**Crystals that contain carbon, with computed band gap and elastic constant C12**

The following values of band gap and elastic constant C12 were computed for 8 crystals that contain carbon. All calculations were performed with rev-vdW-DF2 in VASP 6.6.1.

```
crystal,band gap (eV),C12 (GPa)
TiSiC2 (P-6m2),0.00,300.4
ZrSiC2 (P-6m2),0.00,232.1
Ta3AlC (Pm-3m),0.00,206.1
SiPbC2 (P-6m2),0.00,170.2
MgC2 (rutile),2.52,121.1
AlBCO (P3m1),1.29,120.4
HC (P-3m1),3.55,43.8
CO (P2_13),5.82,3.9
```

At one end of the range lies TiSiC2, whose elastic constant C12 of 300.4 GPa is the highest in the table. At the other end lies CO, with 3.9 GPa. As a rule, though not without exceptions, the elastic constant C12 is lower for those crystals whose band gap is larger. If MgC2 is compared with AlBCO, the tendency is seen to be reversed. The band gap of MgC2 (2.52 eV) is larger than that of AlBCO (1.29 eV), whereas its elastic constant C12 (121.1 GPa) is higher than that of AlBCO (120.4 GPa).